Volume per atom and density across crystals of space group I4_1/amd that contain sulfur

For 9 crystals of space group I4_1/amd that contain sulfur, the table gives the volume per atom and density as PBEsol calculations in VASP 6.6.1 yield them. The mean atomic mass in the table follows from the formula and not from the calculations.

| crystal | volume per atom (Å³) | mean atomic mass (u) | density (g/cm³) |
|---|---|---|---|
| EuVS4 | 24.35 | 55 | 3.763 |
| LuAsS4 | 23.25 | 63 | 4.501 |
| AgBiS2 | 21.44 | 95 | 7.377 |
| ZrSiS4 | 20.78 | 41 | 3.297 |
| HfSiS4 | 20.38 | 56 | 4.546 |
| LiSbS2 | 19.63 | 48 | 4.078 |
| TiSiS4 | 18.82 | 34 | 3.002 |
| LiInS2 | 18.54 | 46 | 4.162 |
| NaAlS2 | 17.86 | 29 | 2.653 |

Of all entries, EuVS4 shows the largest volume per atom (24.35 Å³), while NaAlS2 shows the smallest (17.86 Å³). The table shows a tendency for the mean atomic mass to increase along with the volume per atom.

EuVS4 and AgBiS2 run against this trend: EuVS4 has the larger volume per atom (24.35 Å³ against 21.44 Å³), yet its mean atomic mass is lower, 55 u against 95 u. The volume per atom shows no steady trend as one element descends its group: TiSiS4 18.82 Å³, ZrSiS4 20.78 Å³, HfSiS4 20.38 Å³.